Here are the calculated minimum optical phonon frequency, formation energy, mean nearest-neighbour distance and maximum zone-centre phonon frequency without LO shift for 9 crystals that contain aluminium, obtained with PET-MAD-S 1.6 in UPET.

| crystal | min. optical phonon at Γ (cm⁻¹) | formation energy (eV/atom) | mean nearest-neighbour distance (Å) | max. phonon at Γ, no LO shift (cm⁻¹) |
|---|---|---|---|---|
| LiY6Al (P-6m2) | -48.03 | -0.020 | 3.324 | 303.0 |
| Mg10Al3Tl (Cm) | 59.47 | -0.014 | 2.873 | 316.0 |
| AlGaSe3 (C2/m) | -50.17 | -0.782 | 2.434 | 330.9 |
| LaAlAsP (Pmm2) | -44.53 | -0.831 | 2.631 | 403.3 |
| Sc2AlIn3N6 (Amm2) | -223.63 | -0.847 | 2.170 | 629.9 |
| Al4P3N (R3m) | 95.44 | -0.698 | 2.187 | 705.8 |
| TiAlN2 (P-4m2) | 290.05 | -1.463 | 1.925 | 717.2 |
| KAlF4 (I-4m2) | -51.88 | -3.534 | 1.868 | 786.9 |
| Al3In4BN8 (Cm) | -404.49 | -0.548 | 1.880 | 976.6 |

Of the crystals in the table, Mg10Al3Tl has the highest formation energy, -0.014 eV/atom, and KAlF4 the lowest formation energy, -3.534 eV/atom. Crystals with a higher formation energy mostly have a larger mean nearest-neighbour distance as well, though not without exceptions. Not every pair follows the tendency. Al3In4BN8 has a higher formation energy than LaAlAsP (-0.548 eV/atom against -0.831 eV/atom), yet its mean nearest-neighbour distance of 1.880 Å is smaller than the 2.631 Å of LaAlAsP.

The phonon table lists imaginary frequencies as negative values. Any such value shows that the structure is not stable in this form.